This table gives defect formation energy and gap between filled and empty levels for 11 silicon vacancies in crystals that contain carbon. Calculations done in VASP 6.6.1 at the r2SCAN level.

```
crystal	crystal structure	defect	defect formation energy (eV)	gap between filled and empty levels (eV)
SiC4	R-3m	Si vacancy, cell of 69 atoms	6.09	0.03
Si6Ge5C	Cm	Si vacancy (site 3 of 4), cell of 35 atoms	2.16	0.00
TiSi4C5	Cm	Si vacancy (site 4 of 4), cell of 29 atoms	7.85	0.00
Si8Ge7C	C2	Si vacancy (site 3 of 4), cell of 31 atoms	2.88	0.00
SiC	P3m1	Si vacancy (site 1 of 3), cell of 23 atoms	4.41	0.38
ZrSiC2	R3m	Si vacancy, cell of 63 atoms	6.82	0.07
Si5GeC6	P3m1	Si vacancy (site 3 of 5), cell of 47 atoms	7.30	0.50
Si7SnC8	Pm	Si vacancy (site 4 of 7), cell of 31 atoms	7.08	0.45
HfSiC2	P3m1	Si vacancy (site 1 of 3), cell of 35 atoms	6.69	0.00
TiSiC2	Cm	Si vacancy (site 4 of 5), cell of 39 atoms	6.03	0.46
SiSnC2	P-4m2	Si vacancy, cell of 31 atoms	7.27	0.00
```

Defect formation energy shows no clear dependence on gap between filled and empty levels in these rows.